Calculations with PBE in VASP 6.6.1 give the mean nearest-neighbour distance and effective electron mass of 10 crystals of four elements, collected in the table. Unlike the other columns, the mean atomic mass comes directly from the formula, not from the calculations.

| crystal | mean nearest-neighbour distance (Å) | mean atomic mass (u) | electron mass (mₑ) |
|---|---|---|---|
| Ge2BiSbSe5 (Cm) | 2.6397 | 97 | 0.20 |
| Al6Sb3As2P (Cm) | 2.5008 | 59 | 0.10 |
| AlIn2AsP2 (Cm) | 2.4803 | 66 | 0.07 |
| K2TaSbO6 (P4/mmm) | 2.1750 | 48 | 0.21 |
| NaNbBi2O6 (P4mm) | 2.1671 | 63 | 0.43 |
| Sc2SnPbO6 (R3) | 2.1183 | 51 | 0.81 |
| Na2TiWO6 (R3) | 1.9748 | 37 | 0.91 |
| Mg2SiGeN4 (Pc) | 1.8535 | 26 | 0.30 |
| AlAgSi2N4 (I-4) | 1.8461 | 31 | 0.33 |
| MgZrB2O6 (R-3) | 1.5376 | 23 | 2.57 |

MgZrB2O6 has the largest effective electron mass in the table at 2.57 mₑ, while AlIn2AsP2 has the smallest at 0.07 mₑ. In most cases, the effective electron mass is smaller where the mean nearest-neighbour distance is larger. The trend does not hold for Ge2BiSbSe5 and AlIn2AsP2. Although the mean nearest-neighbour distance of Ge2BiSbSe5 is larger (2.6397 Å versus 2.4803 Å), its effective electron mass, 0.20 mₑ, is larger than that of AlIn2AsP2, 0.07 mₑ.